### Computed mean nearest-neighbour distance and lattice parameter b for crystals of space group Pmm2

Calculations with PBE+SOC in SIESTA 5.4.2 gave the mean nearest-neighbour distance and lattice parameter b of 6 crystals of space group Pmm2, which are collected in the table below. The mean atomic mass did not come from the calculations. It was obtained directly from the formula of each crystal.

| crystal | mean nearest-neighbour distance (Å) | mean atomic mass (u) | b (Å) |
|---|---|---|---|
| CaMgAsCl | 2.6848 | 44 | 5.35 |
| CaZnAsI | 2.7037 | 77 | 4.88 |
| CaMgAsI | 2.7725 | 67 | 4.80 |
| CaHgAsI | 2.7820 | 111 | 5.10 |
| CaCdAsI | 2.7940 | 89 | 5.00 |
| HgSnTeSe | 2.8792 | 131 | 5.86 |

The largest mean nearest-neighbour distance in the table was that of HgSnTeSe (2.8792 Å), and the smallest was that of CaMgAsCl (2.6848 Å). The table showed a tendency for the mean atomic mass to be higher in crystals where the mean nearest-neighbour distance was larger. One exception was CaMgAsI, whose mean nearest-neighbour distance of 2.7725 Å was larger than the 2.7037 Å of CaZnAsI, while its mean atomic mass, 67 u, was lower than that of CaZnAsI, 77 u.